**Crystals that contain gallium: formation energy, density and volume per atom**

For 9 crystals that contain gallium, formation energy, density and volume per atom were calculated with GPAW at the PBE+D3(BJ) level, and the results are collected below. Only the mean atomic mass does not come from the calculations, since it follows directly from the formula.

```
crystal     structure  formation energy (eV/atom)  density (g/cm³)  mean atomic mass (u)  volume per atom (Å³)
Ba2GaAuCl8       P4mm                     -1.6218             4.20                  68.7                27.154
TaGaSe2S2          Pm                     -0.7062             5.97                  78.8                21.924
Ga3Se2S            Cm                     -0.6172             4.68                  66.5                23.609
Ta2GaBiSe8         P2                     -0.5210             7.19                 106.0                24.501
Ga6Te2Se3S       P321                     -0.4966             5.03                  78.5                25.930
TaGaAs2Br2         Pm                     -0.4006             6.76                  93.4                22.928
GaInTeSe       P6_3mc                     -0.3468             5.50                  97.8                29.522
GaTlSe2         P-6m2                     -0.3276             6.51                 108.0                27.552
Ga2PN            P3m1                     -0.1855             4.77                  46.1                16.054
```

Ranked by density, Ta2GaBiSe8 stands at the top with 7.19 g/cm³ and Ba2GaAuCl8 at the bottom with 4.20 g/cm³. Looking across the table, density and mean atomic mass tend to rise together, although the trend is not strict. The trend does not hold for Ga2PN and Ba2GaAuCl8. Although Ga2PN has the higher density (4.77 g/cm³ against 4.20 g/cm³), its mean atomic mass is lower: 46.1 u against 68.7 u. For Ba2GaAuCl8 the atoms are heavier than for Ga2PN, yet the density is lower. The reason is the larger volume per atom of Ba2GaAuCl8, 27.154 Å³ against 16.054 Å³, as density equals mean atomic mass over volume per atom.